# Table of gap between filled and empty levels and distance to the site's neighbours for point defects in crystals that contain nitrogen

In the table, 15 point defects in crystals that contain nitrogen are listed together with their gap between filled and empty levels and distance to the site's neighbours, obtained from r2SCAN+D3(BJ) calculations performed in the unnamed code.

\begin{tabular}{lrrrr}
\hline
crystal & crystal structure & defect & gap between filled and empty levels (eV) & mean distance to neighbours (Å) \\
\hline
Mg2InSbN4 & Pmn2\_1 & As-doped, cell of 32 atoms & 1.75 & 1.82 \\
Ge3N4 & I-43d & 12.5\% C & 0.84 & 1.90 \\
YSc2InN4 & I-4m2 & Sn-doped, −0.75\% biaxial strain in the (001) plane, cell of 40 atoms & 0.00 & 2.27 \\
ScAlGa4N6 & Cm & P-doped, cell of 36 atoms & 2.30 & 2.29 \\
GaAgBrN & R3m & Si-doped, cell of 28 atoms & 0.00 & 1.78 \\
Ti4AlN3 & P6\_3/mmc & 16.7\% C & 0.00 & 2.12 \\
ZrZnN2 & P3m1 & P-doped, cell of 36 atoms & 2.14 & 2.46 \\
BaHfN2 & P4/nmm & P-doped, cell of 32 atoms & 1.46 & 2.41 \\
Y2Sc2InN5 & C2/m & C-doped, cell of 30 atoms & 0.09 & 2.39 \\
Al4Ga2P3N3 & P3m1 & In-doped, cell of 48 atoms & 0.00 & 2.41 \\
AgBC4N4 & P-43m & As-doped, cell of 40 atoms & 3.76 & 1.64 \\
Al3GaP2N2 & P3m1 & Zn-doped, cell of 32 atoms & 0.00 & 2.11 \\
Sc7InN8 & C2/m & Hf-doped, cell of 48 atoms & 0.00 & 2.21 \\
Si2GeN4 & Imma & S-doped, cell of 28 atoms & 0.00 & 2.21 \\
Mg2PN3 & Cmc2\_1 & In-doped, cell of 48 atoms & 0.44 & 2.31 \\
\hline
\end{tabular}

No clear relation between distance to the site's neighbours and gap between filled and empty levels is apparent in this table. The distance to the site's neighbours hardly distinguishes Sn-doped YSc2InN4 from P-doped ScAlGa4N6, at 2.27 Å and 2.29 Å, whereas their gaps between filled and empty levels differ markedly, 0.00 eV against 2.30 eV.